The table lists band gap and ionisation energy for 9 films that contain nitrogen, calculated with PBE+D4 in CP2K. All crystals were first relaxed with PBE, and the calculations were then performed on the relaxed structures.

| crystal | crystal structure | film | band gap (eV) | ionisation energy (eV) |
|---|---|---|---|---|
| InN(110) | zinc blende | 10.7 Å | 0.40 | 5.21 |
| GaBPN(11-20) | R3m | 4.8 Å | 0.48 | 5.23 |
| AlGaPN(11-20) | R3m | 3.5 Å | 0.74 | 4.87 |
| AlIn2N3(100) | Cmc2_1 | 15.4 Å | 0.80 | 5.20 |
| Al8SbAs4P2N(11-20) | – | 8 Å, N at the surface | 1.24 | 5.26 |
| Al9As2PN6(100) | – | 10 Å, P at the surface | 1.30 | 5.27 |
| Al9SbAs2N6(100) | – | 10 Å, Sb at the surface | 1.32 | 5.18 |
| Al3AsN2(100) | – | 10 Å, As at the surface | 1.33 | 5.19 |
| AlN(10-10) | wurtzite | 8.1 Å | 2.59 | 5.59 |

The ionisation energy ranges from 4.87 eV for AlGaPN(11-20) to 5.59 eV for AlN(10-10). The ionisation energy and the band gap vary largely independently of one another across the table. InN(110) and Al3AsN2(100) have nearly the same ionisation energy (5.21 eV and 5.19 eV), yet their band gaps differ clearly: 0.40 eV and 1.33 eV.